Crystals that contain zirconium: calculated density, formation energy and volume per atom

For 7 crystals that contain zirconium I calculated the density, formation energy and volume per atom with PW91, using Quantum ESPRESSO 7.5. The results are in the table.

| crystal | structure | density (g/cm³) | formation energy (eV/atom) | volume per atom (Å³) |
|---|---|---|---|---|
| ZrBe5 | R32 | 3.2 | 0.337 | 11.71 |
| ZrSiC2 | P4/mmm | 5.2 | 0.225 | 11.46 |
| Zr4C3N | Pm-3m | 6.7 | -1.205 | 12.82 |
| ZrNb2N3 | P-3m1 | 7.9 | -1.290 | 11.21 |
| Zr2HfCN2 | P-3m1 | 9.0 | -1.557 | 12.34 |
| Zr4CN3 | Pm-3m | 7.0 | -1.623 | 12.35 |
| ZrN | rock salt | 7.2 | -1.793 | 12.12 |

The density and the formation energy tended to move in opposite directions: where the density was higher, the formation energy was mostly lower. This did not hold for ZrNb2N3 compared with Zr4CN3. With a higher density of 7.9 g/cm³ against 7.0 g/cm³, ZrNb2N3 still had a higher formation energy, -1.290 eV/atom against -1.623 eV/atom.